**Mean nearest-neighbour distance and surface energy of films that contain tungsten**

The table lists 14 films that contain tungsten with their mean nearest-neighbour distance and surface energy. All values were calculated with EAM in LAMMPS.

\begin{tabular}{lrrrr}
\hline
crystal & crystal structure & film & mean nearest-neighbour distance (Å) & surface energy (J/m²) \\
\hline
TaW(100) & Cmmm & 11.1 Å & 2.7598 & 2.6 \\
TiW(010) & Cmmm & 11.4 Å & 2.7589 & 1.9 \\
TiW3(010) & Cmmm & 4.5 Å & 2.7262 & 2.2 \\
TaW2Mo3(010) & Cmm2 & 6.7 Å & 2.7254 & 2.3 \\
W3Mo(010) & Cmmm & 9.0 Å & 2.7166 & 2.5 \\
W3Mo2(010) & Fmmm & 6.7 Å & 2.7163 & 2.4 \\
WMo2(010) & Cmmm & 13.3 Å & 2.7162 & 2.5 \\
TaWMo3(010) & Cm & 8.9 Å & 2.7134 & 2.2 \\
W4Mo3(110) & I4/mmm & 8.9 Å & 2.7086 & 2.4 \\
W5Mo2(001) & C2/m & 15.8 Å & 2.7017 & 2.7 \\
W3Mo4(110) & C2/m & 12.9 Å & 2.7000 & 2.5 \\
W4Mo(100) & C2/m & 12.9 Å & 2.6976 & 3.1 \\
TiW4(0001) & R-3m & 9.2 Å & 2.6879 & 3.3 \\
TaW5(100) & P2/m & 8.2 Å & 2.6802 & 3.2 \\
\hline
\end{tabular}

Of all the crystals here, TaW(100) has the largest mean nearest-neighbour distance: 2.7598 Å. At the other end sits TaW5(100), with 2.6802 Å. On the whole, a crystal with a larger mean nearest-neighbour distance has a lower surface energy. This is a tendency, not a law. Compare TaW(100) and TaWMo3(010). TaW(100) has the larger mean nearest-neighbour distance, 2.7598 Å against 2.7134 Å. But its surface energy, 2.6 J/m², is higher than the 2.2 J/m² of TaWMo3(010). Compare W3Mo4(110) and W4Mo(100). The mean nearest-neighbour distance is nearly equal, 2.7000 Å against 2.6976 Å, but the surface energy is not: 2.5 J/m² for W3Mo4(110), 3.1 J/m² for W4Mo(100).